The maximum shift of a host atom and maximum atomic spin moment reported here for 11 cadmium vacancies are calculated values. They were obtained with Quantum ESPRESSO 7.5, using PBE.

| crystal | crystal structure | defect | max. shift of a host atom (Å) | max. spin moment of an atom (μB) |
|---|---|---|---|---|
| HgCdTe2 | R3m | Cd vacancy, cell of 27 atoms | 0.3 | 0.00 |
| CdSiN2 | R3m | Cd vacancy, cell of 27 atoms | 0.2 | 0.33 |
| CsCdF3 | cubic perovskite | Cd vacancy, cell of 39 atoms | 0.2 | 0.12 |
| CdCl2 | – | Cd vacancy, sheet, cell of 35 atoms | 0.1 | 0.18 |
| CdF2 | fluorite | Cd vacancy, cell of 23 atoms | 0.2 | 0.15 |
| CdO | rock salt | Cd vacancy, cell of 31 atoms | 0.2 | 0.15 |
| Ga2CdO4 | spinel | Cd vacancy, cell of 27 atoms | 0.1 | 0.43 |
| Li2CdGeO4 | C222_1 | Cd vacancy, cell of 31 atoms | 0.4 | 0.38 |
| MgCdO2 | P3m1 | Cd vacancy, cell of 35 atoms | 0.2 | 0.32 |
| Cd2SeSO8 | Pm | Cd vacancy (site 2 of 2), cell of 23 atoms | 0.2 | 0.32 |
| ZnCdO2 | P3m1 | Cd vacancy, cell of 35 atoms | 0.2 | 0.29 |

For the crystals in the table, the maximum shift of a host atom gives no clear indication of the maximum atomic spin moment. The largest maximum atomic spin moment in the table is found for the Cd vacancy in Ga2CdO4, at 0.43 μB, and the smallest for the Cd vacancy in HgCdTe2, at 0.00 μB.